### Calculated surface energy, band gap, ionisation energy and electron affinity of films that contain nitrogen

This report covers 10 films that contain nitrogen. Their surface energy, band gap, ionisation energy and electron affinity were obtained from LDA calculations carried out in VASP 6.6.1 and are given in the following table.

| crystal | crystal structure | film | surface energy (J/m²) | band gap (eV) | ionisation energy (eV) | electron affinity (eV) |
|---|---|---|---|---|---|---|
| BN(110) | zinc blende | 9.0 Å | 3.5 | 2.18 | 6.9 | 4.702 |
| Si2GeN4(010) | P2_1/m | 5.9 Å | 2.8 | 1.65 | 6.4 | 4.769 |
| Ga3AlN4(010) | Cm | 6.3 Å | 2.2 | 2.11 | 6.1 | 3.992 |
| SiGeSnN4(010) | P2_1/m | 6.2 Å | 2.1 | 0.69 | 6.2 | 5.470 |
| MgGeN2(100) | Pna2_1 | 13.7 Å | 1.9 | 1.46 | 5.1 | 3.643 |
| SiGeN2O(100) | P2_1 | 9.5 Å | 1.9 | 3.00 | 7.0 | 4.003 |
| ScAlN2(11-20) | R3m | 4.8 Å | 1.9 | 1.43 | 4.5 | 3.030 |
| Sc2InN3(11-20) | P3m1 | 3.4 Å | 1.6 | 1.43 | 4.3 | 2.922 |
| B3PN2(100) | Imm2 | 8.3 Å | 1.3 | 1.52 | 6.2 | 4.640 |
| GaInAsN(11-20) | R3m | 3.6 Å | 0.1 | 1.34 | 5.4 | 4.108 |

The largest electron affinity in the table belongs to SiGeSnN4(010) (5.470 eV), the smallest to Sc2InN3(11-20) (2.922 eV). In general, the higher the ionisation energy, the larger the electron affinity, with some exceptions. This does not hold for SiGeN2O(100) and SiGeSnN4(010). The ionisation energy is 7.0 eV for SiGeN2O(100) and 6.2 eV for SiGeSnN4(010), while the electron affinity is 4.003 eV and 5.470 eV, so the electron affinity of SiGeN2O(100) is smaller. Averaged over the 3 crystals that contain silicon, the electron affinity is 4.747 eV. For the remaining crystals the mean is 3.862 eV.